Calculated here with PBEsol in GPAW: density of states near the Fermi level and substitution energy of 12 indium-doped crystals, one row per crystal.

| crystal | crystal structure | defect | DOS within 0.4 eV of the Fermi level (states/eV per atom) | substitution energy (eV) |
|---|---|---|---|---|
| Ba5Sn3 | I4/mcm | In-doped, cell of 32 atoms | 0.7 | 0.99 |
| Cu3Se2 | P-42_1m | In-doped, cell of 30 atoms | 0.5 | −0.08 |
| Co2NiS4 | spinel | In-doped, cell of 28 atoms | 0.5 | 0.90 |
| Nb3Ga | Pm-3n | In-doped, cell of 32 atoms | 1.2 | 0.77 |
| CdSnAs2 | R-3m | In-doped, cell of 28 atoms | 0.5 | 0.11 |
| GaBi | zinc blende | In-doped, cell of 32 atoms | 0.1 | 0.09 |
| SrAl4 | I4/mmm | In-doped, cell of 25 atoms | 0.3 | −0.03 |
| WSiGe | Amm2 | In-doped, cell of 24 atoms | 0.2 | 1.20 |
| Ti3Sb | Pm-3n | In-doped, cell of 32 atoms | 1.5 | 1.04 |
| TaNbWSi6 | P2 | In-doped, cell of 36 atoms | 0.3 | 1.90 |
| SrAuSi3 | I4mm | In-doped, cell of 25 atoms | 0.3 | 1.61 |
| CdAuSn2 | P-3m1 | In-doped, cell of 36 atoms | 0.4 | 0.03 |

Plotted against each other, density of states near the Fermi level and substitution energy scatter without a clear trend in this set. The 3 crystals that contain silicon have a mean density of states near the Fermi level of 0.3 states/eV per atom, against 0.6 states/eV per atom for the rest. Range of density of states near the Fermi level: from 0.1 states/eV per atom for In-doped GaBi up to 1.5 states/eV per atom for In-doped Ti3Sb.